What follows is a set of 14 crystals that contain gallium, with the bulk modulus, mean nearest-neighbour distance and shear modulus of each worked out by calculation with MACE-MPA-0+D3(BJ) in MACE.

```
crystal,bulk modulus (GPa),mean nearest-neighbour distance (Å),shear modulus (GPa)
GaB3N4 (P-43m),309.10,1.6418,202
YSc3GaN5 (R3m),197.71,2.2329,126
GaN (wurtzite),162.22,1.9475,100
Sc5GaN6 (P-6m2),164.27,2.1143,76
AlGaBi2O6 (R-3),132.09,2.0251,72
ScZnGaO4 (Imma),173.53,2.0206,71
Al6GaP7 (Cm),99.16,2.3553,43
ScAlGaInO6 (Cm),128.56,1.9147,39
Al4Ga2SbAs3P2 (P1),83.23,2.4007,36
Al3GaIn4As2P6 (Pm),78.32,2.4382,29
AlGa5Sb6 (C222),55.58,2.6506,26
GaIn3As2P2 (Amm2),66.19,2.5039,26
Ga2In4Sb3P3 (Cm),57.25,2.5324,23
Ga4Te3S (Cm),30.79,2.4997,19
```

As a loose trend, the bulk modulus is lower in those crystals whose mean nearest-neighbour distance is larger. One pair that breaks the pattern is YSc3GaN5 and ScAlGaInO6. Although YSc3GaN5 has a larger mean nearest-neighbour distance (2.2329 Å, compared with 1.9147 Å for ScAlGaInO6), its bulk modulus is higher (197.71 GPa, compared with 128.56 GPa). The mean nearest-neighbour distance spans the range from 1.6418 Å for GaB3N4 to 2.6506 Å for AlGa5Sb6.